# Mean nearest-neighbour distance, density and formation energy across crystals that contain actinium

r2SCAN calculations in VASP gave the mean nearest-neighbour distance, density and formation energy listed here for 6 crystals that contain actinium.

| crystal | mean nearest-neighbour distance (Å) | density (g/cm³) | formation energy (eV/atom) |
|---|---|---|---|
| Ac4LiHgGe2 (R-3m) | 3.369 | 8.439 | -0.4828 |
| Ac3Si (P6_3/mmc) | 3.405 | 8.542 | -0.0939 |
| Ac4CdHgGe2 (R-3m) | 3.428 | 9.043 | -0.5346 |
| Ac3Ge (P6_3/mmc) | 3.438 | 8.907 | -0.2017 |
| AcLa3 (Cu3Au type) | 3.814 | 6.811 | 0.0145 |
| Ac3La (Cu3Au type) | 3.963 | 7.734 | 0.0145 |

Crystals that contain germanium (3 in the table) average -0.4064 eV/atom in formation energy, the rest -0.0216 eV/atom. Where the formation energy is higher, the density is usually lower. Compare Ac3Si and Ac4LiHgGe2: the formation energy of Ac3Si is higher (-0.0939 eV/atom against -0.4828 eV/atom), but its density is higher (8.542 g/cm³ against 8.439 g/cm³).